Table of maximum atomic spin moments: crystals that contain calcium

Calculated values of maximum atomic spin moments follow for 11 crystals that contain calcium. Method: r2SCAN. Program: VASP. Relaxation of the structures was done first, with PBE+U. The mean atomic mass comes from the formula, not from the calculations.

| crystal | structure | max. spin moment of an atom (μB) | mean atomic mass (u) |
|---|---|---|---|
| CaV4O9 | P4/n | 1.05 | 27.70 |
| Ca4VFeO8 | Cmmm | 4.06 | 28.22 |
| Ca3TiNiO6 | R-3c | 1.62 | 29.34 |
| Ca2CoO3F | Cmme | 2.61 | 29.44 |
| Ca4Ni2O7 | Cmce | 0.87 | 29.98 |
| Ca3FeGe2O8 | C2/c | 3.62 | 32.10 |
| Ca2NbMnO6 | P2_1/c | 3.70 | 32.40 |
| Ca2YMn3O8 | P4/mmm | 3.90 | 32.99 |
| CaNb2Ni2O7 | I4/mmm | 1.10 | 37.94 |
| Ca2HfMnO6 | Fm-3m | 2.78 | 40.96 |
| Ca3CoIrO6 | C2/c | 2.71 | 42.49 |

Of the crystals listed, Ca4VFeO8 has the largest maximum atomic spin moment (4.06 μB). The smallest belongs to Ca4Ni2O7 (0.87 μB). The maximum atomic spin moment and the mean atomic mass show no obvious connection here. The 3 crystals that contain nickel have a mean maximum atomic spin moment of 1.20 μB. The others average 3.05 μB.